The table below lists the density, formation energy and volume per atom of 14 crystals of space group P-62m, as calculated with AM05 in SIESTA. Unlike the other columns, the mean atomic mass is obtained from the formula alone and was not calculated.

| crystal | mean atomic mass (u) | density (g/cm³) | formation energy (eV/atom) | volume per atom (Å³) |
|---|---|---|---|---|
| KS | 35.58 | 1.917 | -1.0304 | 30.82 |
| NaS | 27.52 | 1.991 | -0.8634 | 22.96 |
| Y3CCl5 | 50.66 | 3.701 | -1.3197 | 22.73 |
| InAg5 | 109.03 | 10.452 | -0.0492 | 17.32 |
| LiS | 19.50 | 1.893 | -0.9260 | 17.11 |
| InPd5 | 107.82 | 11.713 | -0.3154 | 15.28 |
| Pt2Si | 139.41 | 16.185 | -0.7036 | 14.30 |
| Y3CF5 | 41.52 | 4.825 | -2.9866 | 14.29 |
| Pd2Si | 80.31 | 9.617 | -0.7816 | 13.87 |
| InCu5 | 72.09 | 9.330 | 0.0178 | 12.83 |
| NaO | 19.49 | 2.541 | -1.1146 | 12.74 |
| Y3H5C | 31.53 | 4.225 | -0.2585 | 12.39 |
| Cu2Si | 51.73 | 7.276 | -0.0969 | 11.80 |
| Ni2Si | 48.49 | 7.637 | -0.6704 | 10.54 |

Of the crystals listed, Pt2Si has the highest density (16.185 g/cm³), while LiS has the lowest density (1.893 g/cm³). A tendency can be seen in the table: where the density is higher, the mean atomic mass is usually higher too. The trend does not hold for Y3CF5 and Y3CCl5: although Y3CF5 has the higher density of the two (4.825 g/cm³ against 3.701 g/cm³), its mean atomic mass of 41.52 u is lower than the 50.66 u of Y3CCl5. It may be asked why Y3CCl5 is less dense than Y3CF5 despite its heavier atoms. The answer lies in the volume per atom, which is 22.73 Å³ for Y3CCl5 and 14.29 Å³ for Y3CF5. Density being mass per volume, the larger volume decides the comparison. Another case of this kind is found when NaO is compared with KS. The higher density belongs to NaO (2.541 g/cm³ versus 1.917 g/cm³), but a mean atomic mass of 19.49 u is obtained for it, which is lower than the 35.58 u of KS. Although the atoms of KS are heavier, KS is the less dense of the two. This is explained by the volume per atom: 30.82 Å³ for KS against 12.74 Å³ for NaO. Since density is mean atomic mass divided by volume per atom, the larger volume more than makes up for the heavier atoms. The series LiS 1.893 g/cm³, NaS 1.991 g/cm³, KS 1.917 g/cm³ may be considered. A single element is replaced by the next one down its group each time, yet no steady trend in density is found. A mean density of 1.934 g/cm³ is obtained for the 3 crystals that contain sulfur, and one of 7.955 g/cm³ for the rest.